For 8 films with (001) faces, the table gives the ionisation energy and minimum direct gap. These are calculated values, obtained with vdW-DF-C09 in SIESTA 5.4.2. Be aware that the structures were not relaxed with the same method. The relaxation was done earlier with PBE.

```
crystal	crystal structure	film	ionisation energy (eV)	minimum direct gap (eV)
ZrTiO4(001)	P2_1	10.3 Å	4.184	2.66
NaLuO2(001)	I4_1/amd	7.5 Å	4.214	3.05
Mg3Si3Se2O7(001)	–	7 Å, Se at the surface	4.983	1.00
HfO2(001)	rutile	14.6 Å	5.438	3.51
Mg3Si3S2O7(001)	–	7 Å, S at the surface	5.971	1.64
MgSiO3(001)	–	7 Å, O at the surface	6.745	3.21
TaNO(001)	P2_1/c	10.3 Å	6.836	1.79
SiGeO4(001)	P2/c	9.3 Å	7.398	2.97
```

The ionisation energy spans a range from 4.184 eV for ZrTiO4(001) up to 7.398 eV for SiGeO4(001), which mark the lowest and highest values in the set. Knowing the ionisation energy of a crystal here tells you little about its minimum direct gap, because the two do not track each other in any clear way. MgSiO3(001) and TaNO(001) are almost equal in ionisation energy, at 6.745 eV and 6.836 eV. In minimum direct gap they are clearly apart, at 3.21 eV and 1.79 eV.